Calculations with MACE-MPA-0 in MACE gave the substitution energy, change in volume per atom and distance to the site's neighbours of the 8 point defects in crystals that contain oxygen listed here.

| crystal | crystal structure | defect | substitution energy (eV) | change in volume (%) | mean distance to neighbours (Å) |
|---|---|---|---|---|---|
| YBi2BrO4 | P4/mmm | S-doped, cell of 32 atoms | 2.2 | −1.529 | 3.6696 |
| ZrHfO4 | Pc | La-doped, cell of 24 atoms | 2.1 | 5.175 | 2.4102 |
| MgO2 | Pa-3 | Te-doped, cell of 48 atoms | 3.8 | 1.788 | 2.2193 |
| ZnSnO3 | R-3 | Cu-doped, cell of 40 atoms | 2.3 | −0.016 | 2.1738 |
| ZnGeO3 | R-3 | Ga-doped, cell of 40 atoms | 0.6 | 0.264 | 2.0071 |
| GaInO3 | C2/m | Sn-doped, cell of 30 atoms | 1.6 | 2.275 | 2.0024 |
| AlGaO3 | R3 | N-doped, cell of 40 atoms | 4.7 | 0.410 | 1.9375 |
| Y2Si2O7 | C2/m | Al-doped, cell of 33 atoms | 1.3 | 1.791 | 1.7637 |

Of all entries, the substitution energy of N-doped AlGaO3 was highest (4.7 eV), and that of Ga-doped ZnGeO3 was lowest (0.6 eV). The change in volume per atom showed no clear dependence on substitution energy across the table.